Listed here are the mean nearest-neighbour distance and surface energy of 13 films that contain nickel, as obtained from SevenNet-l3i5 calculations run in SevenNet.

```
crystal,crystal structure,film,mean nearest-neighbour distance (Å),surface energy (J/m²)
CoNiB(110),Fmmm,7.1 Å,2.0453,2.6
Ni2Pt(100),Immm,5.3 Å,2.4385,2.4
Ni3Ru(100),Pmmn,8.2 Å,2.4996,2.2
Ni3Pd2(001),C2/m,16.4 Å,2.5016,2.0
Ni3Pt(111),Cu3Au type,6.2 Å,2.5458,2.0
Fe5Ni(010),Cmmm,12.1 Å,2.4488,1.9
NiPt(110),P4/mmm,3.8 Å,2.5314,1.7
Ni2Cu3(110),I4/mmm,5.3 Å,2.4630,1.7
MnCoNiPt(110),Pmm2,4.3 Å,2.4043,1.5
MnNi(110),P4/mmm,8.3 Å,2.4536,1.4
Al3NiCu(11-20),P3m1,6.2 Å,2.4413,1.3
Fe2NiSi(110),F-43m,7.9 Å,2.3897,1.3
Ni2SiGe(110),Pmm2,9.1 Å,2.3209,0.6
```

Sorting the crystals by surface energy does not bring the mean nearest-neighbour distance into any recognisable order. The highest surface energy in the table belongs to CoNiB(110), at 2.6 J/m². The lowest belongs to Ni2SiGe(110), at 0.6 J/m².